**Table of volume per atom, minimum direct gap and density for crystals that contain sulfur**

The table lists volume per atom, minimum direct gap and density for 7 crystals that contain sulfur, calculated with vdW-DF2 in SIESTA. The mean atomic mass is not a calculated result. It follows from the formula.

| crystal | mean atomic mass (u) | volume per atom (Å³) | minimum direct gap (eV) | density (g/cm³) |
|---|---|---|---|---|
| MgZn3Se2S2 (P3m1) | 55.3 | 23.87 | 1.24 | 3.8 |
| Zn3CdSe2S2 (P3m1) | 66.3 | 24.68 | 0.38 | 4.5 |
| CaWS4 (I4_1/a) | 58.7 | 26.19 | 0.91 | 3.7 |
| SrWS4 (I4_1/a) | 66.6 | 28.23 | 1.15 | 3.9 |
| CS2 (rutile) | 25.4 | 28.35 | 2.72 | 1.5 |
| Cd2SeS (R3m) | 84.0 | 29.41 | 0.29 | 4.7 |
| K5NaS3 (P-62m) | 35.0 | 33.31 | 1.11 | 1.7 |

Where the minimum direct gap is larger, the density is usually lower. Compare MgZn3Se2S2 with K5NaS3: minimum direct gap 1.24 eV and 1.11 eV, density 3.8 g/cm³ and 1.7 g/cm³. Here the larger minimum direct gap comes with the higher density. The same holds for SrWS4 and CaWS4. With 1.15 eV, SrWS4 has a larger minimum direct gap than CaWS4 at 0.91 eV, but its density of 3.9 g/cm³ is higher than the value of 3.7 g/cm³ found for CaWS4. 3 entries contain selenium. Their minimum direct gap averages 0.64 eV, compared with 1.47 eV for the others.